The following table summarises the surface energy and mean nearest-neighbour distance of 12 films with (001) faces, each calculated with PET-OMat-S as implemented in UPET 0.3.1.

\begin{tabular}{lrrrr}
\hline
crystal & crystal structure & film & surface energy (J/m²) & mean nearest-neighbour distance (Å) \\
\hline
Ta3N5(001) & Cmcm & 20.7 Å & 1.640 & 1.98 \\
Ti2VC3(001) & Immm & 13.5 Å & 3.194 & 2.08 \\
ZnBi2O6(001) & P4\_2/mnm & 9.9 Å & 1.473 & 2.09 \\
HfC(001) & rock salt & 13.8 Å & 1.722 & 2.28 \\
AlNi(001) & Pmmn & 20.4 Å & 1.195 & 2.44 \\
CoCu(001) & Pmmn & 10.0 Å & 1.804 & 2.45 \\
Ni2Pt(001) & Immm & 11.6 Å & 2.031 & 2.53 \\
Nb2MoSi6(001) & C222 & 6.5 Å & 1.877 & 2.57 \\
ScSe(001) & rock salt & 21.6 Å & 0.235 & 2.70 \\
CaMgSi(001) & Pnma & 4.1 Å & 0.699 & 2.73 \\
Pd2Pt(001) & I4/mmm & 11.9 Å & 1.579 & 2.77 \\
Ta(001) & bcc & 10.0 Å & 2.499 & 2.79 \\
\hline
\end{tabular}

Knowing the mean nearest-neighbour distance of a crystal in this set tells one little about its surface energy.